Calculated lattice parameter a and density of crystals of space group P-62m

We calculate the lattice parameter a and density of 6 crystals of space group P-62m with SOGGA, using VASP 6.6.1, and collect the values in the table below. The formula fixes the mean atomic mass, so this column does not depend on the calculations.

```
crystal  mean atomic mass (u)  a (Å)  density (g/cm³)
NiPdGe                  79.25  6.839           10.063
Pd2Ge                   95.16  6.726           10.884
TiRuGe                  73.86  6.530            8.414
TiPdGe                  75.64  6.529            8.312
Ni2Ge                   63.34  6.524            9.201
TiNiGe                  59.73  6.160            7.404
```

NiPdGe has the largest lattice parameter a in the table, 6.839 Å, and TiNiGe has the smallest, 6.160 Å. Crystals with a larger lattice parameter a tend to have a higher mean atomic mass as well, though the relation is not strict.

Compared with Pd2Ge, NiPdGe has a larger lattice parameter a, 6.839 Å against 6.726 Å, but a mean atomic mass that is lower, 79.25 u against 95.16 u. The 3 crystals that contain palladium have a mean lattice parameter a of 6.698 Å, the others a mean of 6.405 Å.